**Crystals that contain copper compared by minimum direct gap and mean nearest-neighbour distance**

Calculations with r2SCAN in the unnamed plane-wave code gave the minimum direct gap and mean nearest-neighbour distance of the 13 crystals that contain copper in this table. The mean atomic mass is not a calculated result. It follows from the formula.

```
crystal             minimum direct gap (eV)  mean atomic mass (u)  mean nearest-neighbour distance (Å)
CuBiS2 (I-42d)                        0.427                    84                               2.4177
ZnCuAgSiTe4 (I-4)                     0.446                    97                               2.5989
GaInCu2Te4 (I-4)                      0.596                   103                               2.6153
Zn2InCuSe4 (I-42m)                    0.704                    78                               2.4510
Cu3IBr2 (P-3m1)                       0.740                    80                               2.7279
LiIn2CuTe4 (I-4)                      1.014                   101                               2.6686
Cu2Ag2TeO6 (C2/m)                     1.259                    51                               1.9873
GaCu2BSe4 (I-4)                       1.291                    65                               2.2106
Al3CuP2S2 (P-4m2)                     1.520                    34                               2.3210
TaCuAg2Te4 (P-42m)                    1.806                   121                               2.6368
SrCuTeF (P4/nmm)                      1.846                    74                               2.5829
Al2Cu2SeS3 (C2)                       2.019                    45                               2.2898
LuCuO2 (R-3m)                         2.980                    68                               1.9191
```

As a tendency, the mean atomic mass is higher where the mean nearest-neighbour distance is larger. Compare Al3CuP2S2 and LuCuO2: Al3CuP2S2 has the larger mean nearest-neighbour distance (2.3210 Å, 1.9191 Å), but the lower mean atomic mass (34 u, 68 u). Cu3IBr2 has the largest mean nearest-neighbour distance in the table, 2.7279 Å. LuCuO2 has the smallest mean nearest-neighbour distance, 1.9191 Å.